### Point defects in crystals that contain selenium: distance to the site's neighbours and density of states near the Fermi level

We calculated the distance to the site's neighbours and density of states near the Fermi level for 10 point defects in crystals that contain selenium, using r2SCAN in VASP, and collected the results in the table that follows.

| crystal | crystal structure | defect | mean distance to neighbours (Å) | DOS within 0.4 eV of the Fermi level (states/eV per atom) |
|---|---|---|---|---|
| Sn5Se7 | C2/m | 20% Bi | 2.8415 | 0.29 |
| HfSnSe2S2 | – | 12.5% Cl, sheet | 2.8072 | 0.10 |
| TaWSe4 | – | 25% Sb, sheet | 2.7709 | 0.29 |
| GaInSe2 | P4/mmm | As-doped, cell of 32 atoms | 2.7650 | 0.35 |
| YSe | rock salt | S-doped, cell of 32 atoms | 2.7338 | 0.49 |
| TiSe2 | – | 25% Sc, sheet | 2.6583 | 0.31 |
| Hf2TeSe2S | – | 12.5% Nb, sheet | 2.6569 | 0.30 |
| Ti2SeS | Imm2 | 12.5% Te | 2.6446 | 0.31 |
| PdSe2 | Pa-3 | S-doped, cell of 24 atoms | 2.4918 | 0.55 |
| NbSe2 | – | 12.5% P, sheet | 2.4112 | 0.49 |

If you sort by density of states near the Fermi level, the distances to the site's neighbours tend to drop as you go, so a higher density of states near the Fermi level mostly goes with a smaller distance to the site's neighbours. Compare As-doped GaInSe2 with Hf2TeSe2S with 12.5% Nb. The density of states near the Fermi level is higher for As-doped GaInSe2 (0.35 states/eV per atom against 0.30 states/eV per atom), but the distance to the site's neighbours of As-doped GaInSe2 is larger (2.7650 Å against 2.6569 Å).